### Computed mean nearest-neighbour distance and surface energy: films that contain titanium

We calculated the mean nearest-neighbour distance and surface energy for 8 films that contain titanium and collected the results in the table below. The method was PET-MAD-S 1.6, and the program was UPET.

```
crystal        crystal structure    film  mean nearest-neighbour distance (Å)  surface energy (J/m²)
TiCu4S4(001)               I-42m  16.0 Å                               2.2978                    0.3
TiMoN2(10-10)              P-3m1   5.0 Å                               2.0428                    1.9
TiRu2Si(110)             Heusler  10.5 Å                               2.5250                    2.7
TiVSi4(110)                 F222   4.1 Å                               2.4442                    2.0
Ti2CN(11-20)                R-3m   7.5 Å                               2.0484                    3.6
TiTaC2(110)               P4/mmm   8.8 Å                               2.1329                    1.8
TiPdSi2(100)              Pmn2_1   5.9 Å                               2.4858                    1.4
HfTiO4(100)                 C2/m  15.1 Å                               1.9408                    1.2
```

The surface energy was highest for Ti2CN(11-20) at 3.6 J/m² and lowest for TiCu4S4(001) at 0.3 J/m². Sorting the crystals by mean nearest-neighbour distance did not put the surface energy in any clear order. Two crystals with nearly equal mean nearest-neighbour distance were TiMoN2(10-10) and Ti2CN(11-20) (2.0428 Å and 2.0484 Å). Even so, the surface energy of TiMoN2(10-10) was 1.9 J/m² and that of Ti2CN(11-20) was 3.6 J/m².